We calculated the minimum direct gaps of 9 crystals of four elements with HSE03, using the unnamed plane-wave code. The table collects the results. The geometries come from an earlier relaxation with PBE+D3(BJ), not from the method used for the values. Mean atomic mass is given for reference. It is determined by the formula, not computed.

```
crystal      structure  mean atomic mass (u)  minimum direct gap (eV)
LaBiSe2O        P4/nmm                 104.4                      1.1
Bi3SbTe3Se3         Pm                 136.8                      0.6
HfPtSe2S2         P2/m                  99.3                      1.4
In4TeSeS2         P3m1                  91.2                      0.7
CaBiS2F         P4/nmm                  66.4                      1.1
Zn6P3BrCl2        P31m                  53.0                      0.4
LaBiS2O         P4/nmm                  85.6                      1.2
Bi3SbTe3Se3        R3m                 136.8                      0.4
Sc3SbTe3Se3         Pm                  87.6                      1.4
```

No clear link between the minimum direct gap and the mean atomic mass shows up in these rows.